**Calculated surface energy and band gap of films that contain indium**

Here 12 films that contain indium are compared by their surface energy and band gap, each value calculated with PBE as implemented in Quantum ESPRESSO.

```json
[
  {"crystal": "InCuSe2(110)", "crystal structure": "I-42d", "film": "6.2 Å", "surface energy (J/m²)": 0.30, "band gap (eV)": 0.8},
  {"crystal": "In3Pd2(0001)", "crystal structure": "P-3m1", "film": "11.3 Å", "surface energy (J/m²)": 0.85, "band gap (eV)": 0.0},
  {"crystal": "Al2InP3(100)", "crystal structure": "Imm2", "film": "8.0 Å", "surface energy (J/m²)": 0.76, "band gap (eV)": 1.5},
  {"crystal": "In2SbP(11-20)", "crystal structure": "P3m1", "film": "4.4 Å", "surface energy (J/m²)": 0.28, "band gap (eV)": 1.6},
  {"crystal": "Ga4InAs2P3(11-20)", "crystal structure": "R3m", "film": "8.0 Å", "surface energy (J/m²)": 0.54, "band gap (eV)": 1.2},
  {"crystal": "Ga2In3As4P(11-20)", "crystal structure": "R3m", "film": "8.4 Å", "surface energy (J/m²)": 0.46, "band gap (eV)": 1.0},
  {"crystal": "In3Sn2(110)", "crystal structure": "C2/m", "film": "13.8 Å", "surface energy (J/m²)": 0.32, "band gap (eV)": 0.0},
  {"crystal": "In4Sn(010)", "crystal structure": "C2/m", "film": "7.1 Å", "surface energy (J/m²)": 0.34, "band gap (eV)": 0.0},
  {"crystal": "GaInBi2(001)", "crystal structure": "P4_2/nmc", "film": "9.9 Å", "surface energy (J/m²)": 0.20, "band gap (eV)": 0.0},
  {"crystal": "Ga2In3As3P2(11-20)", "crystal structure": "R3m", "film": "6.3 Å", "surface energy (J/m²)": 0.52, "band gap (eV)": 0.6},
  {"crystal": "In2CO(11-20)", "crystal structure": "R3m", "film": "5.5 Å", "surface energy (J/m²)": 0.94, "band gap (eV)": 0.0},
  {"crystal": "InBi(100)", "crystal structure": "P4/nmm", "film": "5.0 Å", "surface energy (J/m²)": 0.28, "band gap (eV)": 0.0}
]
```

Within this table, band gap and surface energy show no clear relation.